## Overview of maximum shift of a host atom and gap between filled and empty levels for selenium interstitials in crystals that contain sulfur

For 12 selenium interstitials in crystals that contain sulfur, the table lists maximum shift of a host atom and gap between filled and empty levels. These are calculated values, obtained with PBEsol in VASP 6.6.1.

```
crystal,crystal structure,defect,max. shift of a host atom (Å),gap between filled and empty levels (eV)
Sn3SeS2,P-3m1,"Se interstitial, cell of 25 atoms",0.60,0.000
MgAl2Se2S2,I4_1md,"Se interstitial, cell of 29 atoms",0.88,0.967
MgZn2SeS2,P3m1,"Se interstitial, cell of 25 atoms",0.94,1.587
Sn3TeSeS,P3m1,"Se interstitial, cell of 25 atoms",0.96,0.000
Zn2Cd2SeS3,Pm,"Se interstitial, cell of 33 atoms",1.11,0.965
Zn6TeSe3S2,Pm,"Se interstitial, cell of 25 atoms",1.15,0.881
Pb4Se3S,P4/mmm,"Se interstitial, cell of 33 atoms",1.17,0.128
Zn4CdSe4S,R3m,"Se interstitial, cell of 31 atoms",1.21,0.940
MgCd5Se3S3,Pm,"Se interstitial, cell of 25 atoms",1.35,0.550
Zn3HgSeS3,P3m1,"Se interstitial, cell of 33 atoms",1.42,0.967
Zn3SeS2,P3m1,"Se interstitial, cell of 25 atoms",1.45,1.001
Zn6TeSeS4,P3m1,"Se interstitial, cell of 37 atoms",1.51,0.797
```

- Compare the Se interstitial in Zn6TeSe3S2 and the Se interstitial in Pb4Se3S: nearly equal in maximum shift of a host atom (1.15 Å, 1.17 Å), yet clearly apart in gap between filled and empty levels (0.881 eV, 0.128 eV).
- The maximum shift of a host atom and the gap between filled and empty levels seem to vary quite independently of each other in these crystals.
- Split the table into the 7 crystals that contain zinc and the rest, and the mean gap between filled and empty levels is 1.020 eV in the first group and 0.329 eV in the second.